# Computed minimum direct gap, elastic constant C12 and maximum zone-centre phonon frequency without LO shift for crystals of three elements

Listed below are the minimum direct gap, elastic constant C12 and maximum zone-centre phonon frequency without LO shift of 9 crystals of three elements, as calculated with PBE+D3(BJ) using CP2K.

| crystal | structure | minimum direct gap (eV) | C12 (GPa) | max. phonon at Γ, no LO shift (cm⁻¹) |
|---|---|---|---|---|
| B2PN | P-4m2 | 0.54 | 29 | 926 |
| Li3SI | R3 | 3.66 | 14 | 527 |
| Al2SeS | P-6m2 | 2.28 | 27 | 488 |
| Ga4As3P | P-43m | 0.64 | 50 | 349 |
| Ga2TeSe | P-3m1 | 0.46 | 21 | 321 |
| CdHgS2 | P-4m2 | 0.27 | 38 | 277 |
| ZnPb3S4 | R-3m | 0.42 | 70 | 252 |
| Cd2TeSe | R3m | 0.21 | 36 | 177 |
| CsRbI2 | P4/mmm | 3.53 | 10 | 76 |

The elastic constant C12 ranges from 10 GPa for CsRbI2 to 70 GPa for ZnPb3S4. The elastic constants C12 and minimum direct gaps in the table are broadly anticorrelated: crystals with a higher elastic constant C12 mostly show a smaller minimum direct gap. Counter to this tendency, the minimum direct gap of Ga4As3P (0.64 eV) is larger than that of Ga2TeSe (0.46 eV), even though the elastic constant C12 of Ga4As3P is higher (50 GPa vs 21 GPa).